Using GPAW at the PBEsol level, we have calculated the formation energy, volume per atom and density of states near the Fermi level of 7 crystals that contain titanium, and the table below sets them side by side. Unlike the other columns, the mean atomic mass is not calculated but simply read off from the formula.

<table>
<tr><th>crystal</th><th>structure</th><th>formation energy (eV/atom)</th><th>mean atomic mass (u)</th><th>volume per atom (Å³)</th><th>DOS within 0.2 eV of the Fermi level (states/eV per atom)</th></tr>
<tr><td>Hf2TiC2N</td><td>P-3m1</td><td>-1.30</td><td>73.81</td><td>11.302</td><td>0.18</td></tr>
<tr><td>TiFe2Sn</td><td>Heusler</td><td>-0.36</td><td>69.57</td><td>13.284</td><td>0.27</td></tr>
<tr><td>Ti3Ir3Si2Ge</td><td>P-62m</td><td>-0.89</td><td>94.34</td><td>14.599</td><td>0.67</td></tr>
<tr><td>TiMoSi</td><td>P-62m</td><td>-0.62</td><td>57.30</td><td>14.756</td><td>0.93</td></tr>
<tr><td>TiVGe</td><td>P-62m</td><td>-0.40</td><td>57.15</td><td>14.852</td><td>0.87</td></tr>
<tr><td>TiAl6W</td><td>Cmmm</td><td>-0.29</td><td>49.20</td><td>15.109</td><td>0.25</td></tr>
<tr><td>ZrTi3</td><td>P6_3/mmc</td><td>0.02</td><td>58.71</td><td>18.122</td><td>1.15</td></tr>
</table>

We can see a general tendency here: where the formation energy is higher, the volume per atom is mostly larger as well. TiFe2Sn is one case that doesn't fit. Its formation energy of -0.36 eV/atom is higher than the -0.62 eV/atom of TiMoSi. Its volume per atom of 13.284 Å³ is smaller than the 14.756 Å³ of TiMoSi. Of the crystals in the table, ZrTi3 has the largest volume per atom, 18.122 Å³, and Hf2TiC2N the smallest, 11.302 Å³.